Calculated distance to the site's neighbours and change in volume per atom for point defects in crystals that contain antimony

For this table we calculated the distance to the site's neighbours and change in volume per atom of 6 point defects in crystals that contain antimony, using rSCAN as implemented in GPAW 26.7.0.

| crystal | crystal structure | defect | mean distance to neighbours (Å) | change in volume (%) |
|---|---|---|---|---|
| Al2SbAs | P3m1 | 16.7% Zn | 2.502 | -0.56 |
| Ga4SbAsP2 | P3m1 | 25% Hg | 2.558 | 4.60 |
| GaIn5SbP5 | P3m1 | 20% Se | 2.730 | 5.01 |
| GaInSb2 | P3m1 | 25% Te | 2.776 | 3.22 |
| AlSb | I-4m2 | 25% Sn, −1.5% biaxial strain in the (001) plane | 2.877 | 4.86 |
| InSb | wurtzite | 25% Pb | 3.002 | 5.05 |

On the whole, distance to the site's neighbours and change in volume per atom rise together here: a larger distance to the site's neighbours usually comes with a larger change in volume per atom. The trend does not hold for GaInSb2 with 25% Te and Ga4SbAsP2 with 25% Hg. GaInSb2 with 25% Te has a larger distance to the site's neighbours than Ga4SbAsP2 with 25% Hg (2.776 Å and 2.558 Å). Its change in volume per atom of 3.22 % is still smaller than the 4.60 % of Ga4SbAsP2 with 25% Hg.